### The change in volume per atom, distance to the site's neighbours, substitution energy and gap between filled and empty levels of point defects in crystals that contain tin

Calculations with LDA in SIESTA 5.4.2 gave the change in volume per atom, distance to the site's neighbours, substitution energy and gap between filled and empty levels of 7 point defects in crystals that contain tin. These values are collected in the table.

```
crystal     crystal structure                                                             defect  change in volume (%)  mean distance to neighbours (Å)  substitution energy (eV)  gap between filled and empty levels (eV)
GeSn3O8                  Immm                                         Ga-doped, cell of 24 atoms                 -1.98                             2.00                      1.17                                      0.00
TiSnO4                   Cmmm                                          V-doped, cell of 24 atoms                 -0.72                             1.93                      2.54                                      0.08
Mg4GeSnO8                P3m1                                         Zn-doped, cell of 28 atoms                 -0.35                             2.19                      3.03                                      2.29
SnO2                     Cmmm  Sb-doped, +1% biaxial strain in the (110) plane, cell of 24 atoms                  0.62                             2.07                      1.45                                      0.00
Sr2HfSnO6                I4/m                                         Pb-doped, cell of 40 atoms                  1.26                             2.13                      3.12                                      2.79
CdCu2SnTe4              I-42m                                         Ag-doped, cell of 32 atoms                  1.32                             2.71                     -0.02                                      0.00
HfSnO4                 Pmn2_1                                         Pb-doped, cell of 24 atoms                  1.93                             2.16                      2.72                                      1.43
```

The substitution energy tends to follow the gap between filled and empty levels. It is mostly higher where the gap between filled and empty levels is larger.

The defects are neutral. Their energies are for atoms exchanged with the pure elements.